# Calculated band gap and effective hole mass of sheets that contain tungsten

Calculated values of band gap and effective hole mass are tabulated for 7 sheets that contain tungsten. The method is LDA and the program SIESTA. Structural relaxation had been carried out beforehand with PBE+D3(BJ).

| crystal | form | band gap (eV) | hole mass (mₑ) |
|---|---|---|---|
| W2SeS3 | single layer | 1.836 | 0.449 |
| WMo2Se3S3 | single layer | 1.687 | 0.597 |
| WMoSe4 | single layer | 1.586 | 0.584 |
| WMoSe3S | single layer | 1.581 | 0.567 |
| W3MoS8 | 2 layers | 1.232 | 0.865 |
| WMoS4 | 2 layers | 1.169 | 0.899 |
| WMoSeS3 | 2 layers | 1.003 | 1.069 |

There is a general tendency for the band gap to decrease as the effective hole mass increases. The tendency does not hold for WMo2Se3S3 and WMoSe3S. Although WMo2Se3S3 has the larger effective hole mass of the two (0.597 mₑ, 0.567 mₑ), its band gap of 1.687 eV is larger than the 1.581 eV of WMoSe3S. The band gap ranges from 1.003 eV for WMoSeS3 to 1.836 eV for W2SeS3.